Minimum direct gaps of crystals of space group R3

Here we look at 10 crystals of space group R3. Their minimum direct gaps were calculated in FLEUR with WC, and the table below shows the results. The structures entering these calculations come from an earlier relaxation with PBEsol. Unlike the other columns, the mean atomic mass was not calculated but simply follows from the formula of each crystal.

| crystal | minimum direct gap (eV) | mean atomic mass (u) |
|---|---|---|
| ScGaIn2O6 | 2.6 | 44.03 |
| AlInO3 | 2.7 | 37.96 |
| LuAlGa2O6 | 3.3 | 43.74 |
| GaIn3O6 | 1.4 | 51.02 |
| AlGaIn2O6 | 2.3 | 42.23 |
| ScIn3O6 | 2.2 | 48.54 |
| ScAlO3 | 4.5 | 23.99 |
| Al3GaO6 | 4.9 | 24.67 |
| Al2GaInO6 | 3.4 | 33.45 |
| ZnCdGe2O6 | 2.0 | 41.90 |

The minimum direct gap ranges from 1.4 eV for GaIn3O6 up to 4.9 eV for Al3GaO6. As a rule, though not without exceptions, the crystals whose mean atomic mass is higher are those whose minimum direct gap is smaller. Not every pair follows the trend. Compare ScGaIn2O6 and ZnCdGe2O6: the mean atomic mass is 44.03 u for ScGaIn2O6 and 41.90 u for ZnCdGe2O6, while the minimum direct gap is 2.6 eV and 2.0 eV, so here the minimum direct gap is larger for the crystal whose mean atomic mass is higher. A mean minimum direct gap of 3.5 eV is found for the 6 crystals that contain aluminium, against 2.0 eV for all the others.